Table of mean nearest-neighbour distance, density and formation energy for crystals of space group Cmcm that contain carbon

The table below gives the mean nearest-neighbour distance, density and formation energy of 13 crystals of space group Cmcm that contain carbon, calculated with r2SCAN in VASP 6.6.1. I should add that the mean atomic mass comes from the formula, not from the calculations.

| crystal | mean nearest-neighbour distance (Å) | density (g/cm³) | formation energy (eV/atom) | mean atomic mass (u) |
|---|---|---|---|---|
| NiCN2 | 1.448 | 4.19 | -0.01 | 24.68 |
| ScZrBC2 | 1.796 | 4.77 | -0.79 | 34.20 |
| LaCN2F | 1.766 | 4.97 | -1.96 | 39.59 |
| Ti3CN2 | 2.119 | 5.23 | -1.70 | 30.60 |
| Ca2AuC | 2.643 | 5.69 | -0.02 | 72.28 |
| BiCN2F | 1.680 | 6.94 | -0.59 | 53.60 |
| NiC | 1.690 | 7.20 | 0.57 | 35.35 |
| YRe2SiC | 2.202 | 10.71 | -0.56 | 100.28 |
| Hf3AlC | 2.391 | 11.08 | -0.72 | 114.89 |
| YRe2GeC | 2.213 | 11.28 | -0.38 | 109.19 |
| Ta2NbC3 | 2.226 | 12.15 | -0.72 | 81.81 |
| Hf3CN2 | 2.259 | 13.50 | -1.78 | 95.92 |
| Re3C | 2.157 | 19.25 | 0.15 | 142.66 |

Crystals with a higher mean atomic mass tend, on the whole, to have a larger mean nearest-neighbour distance as well. This does not hold for Re3C and Ca2AuC. The mean atomic mass of Re3C is higher, at 142.66 u against 72.28 u, but its mean nearest-neighbour distance is smaller, at 2.157 Å against 2.643 Å. A further exception concerns BiCN2F and Ti3CN2: BiCN2F has the higher mean atomic mass of the two (53.60 u against 30.60 u), yet its mean nearest-neighbour distance is smaller than that of Ti3CN2 (1.680 Å against 2.119 Å). In the table, Ca2AuC has the largest mean nearest-neighbour distance and NiCN2 the smallest mean nearest-neighbour distance, with values of 2.643 Å and 1.448 Å respectively.